Films with (100) faces: work function, density of states near the Fermi level and surface energy

For 10 films with (100) faces we calculated the work function, density of states near the Fermi level and surface energy with PBEsol, using the unnamed code, and the results are collected in the following table.

```
crystal,crystal structure,film,work function (eV),DOS within 0.2 eV of the Fermi level (states/eV per atom),surface energy (J/m²)
Ta8Pd(100),I4/mmm,9.6 Å,4.03,1.093,3.360
TiW2(100),Fmmm,7.8 Å,4.08,0.967,3.341
FeCoB2(100),I-4m2,4.4 Å,5.04,0.697,3.594
NiPd2IrGe2(100),P4/nmm,5.6 Å,4.85,0.574,1.645
CoIrSiGe(100),P2_1,18.4 Å,4.65,0.558,1.895
ScPd7As2(100),I4/mmm,4.0 Å,4.52,0.530,1.470
TiO(100),C2/m,9.7 Å,2.72,0.510,2.499
ZrPtSi2(100),Pmn2_1,6.1 Å,4.34,0.504,1.439
VMnO4(100),Cmmm,12.6 Å,6.24,0.481,0.759
TiWO4(100),Pmma,3.9 Å,4.48,0.195,0.724
```

Crystals with a higher surface energy mostly have a higher density of states near the Fermi level as well. Not every pair fits. TiO(100) has a surface energy of 2.499 J/m² and NiPd2IrGe2(100) one of 1.645 J/m², so the surface energy of TiO(100) is higher, but the density of states near the Fermi level of TiO(100) is lower: 0.510 states/eV per atom, compared with 0.574 states/eV per atom for NiPd2IrGe2(100). Ta8Pd(100) has the highest density of states near the Fermi level here, 1.093 states/eV per atom, while TiWO4(100) has the lowest density of states near the Fermi level, 0.195 states/eV per atom.